# Computed degree of spin polarisation near the Fermi level and formation energy for a set of crystals that contain dysprosium

The following table gives calculated values for the degree of spin polarisation near the Fermi level and formation energy of 10 crystals that contain dysprosium. The calculations were carried out in VASP with PBE. Unlike the other columns, the mean atomic mass does not come from the calculations but from the formula of each crystal.

```
crystal                mean atomic mass (u)  degree of spin polarisation (%)  formation energy (eV/atom)
DyAl2 (cubic Laves)                    72.2                            68.46                      −0.513
DyBi (NiAs type)                      185.7                            82.10                      −0.821
DyBi (CsCl type)                      185.7                            83.69                      −0.655
DyPdBi (half-Heusler)                 159.3                            91.16                      −0.862
DyBi (rock salt)                      185.7                            91.98                      −0.828
Dy2TeO2 (I4/mmm)                       96.9                            94.57                      −2.818
BaSrDySbO6 (F-43m)                     60.5                           100.00                      −2.616
SrCaDySbO6 (F-43m)                     50.8                           100.00                      −2.526
SrDyPbSbO6 (F-43m)                     67.5                           100.00                      −2.190
BaSrDyNbO6 (F-43m)                     57.6                           100.00                      −3.032
```

The table suggests an inverse connection between formation energy and degree of spin polarisation near the Fermi level. Crystals with a higher formation energy usually show a lower degree of spin polarisation near the Fermi level. Not every crystal fits this picture. For SrDyPbSbO6 the formation energy is −2.190 eV/atom, which is higher than the −2.818 eV/atom of Dy2TeO2, but for Dy2TeO2 the degree of spin polarisation near the Fermi level is 94.57 %, and that of SrDyPbSbO6, 100.00 %, is higher.

Not every crystal in this list is known to be makeable. Calculations of this kind cannot decide that, and some of these crystals exist only on paper.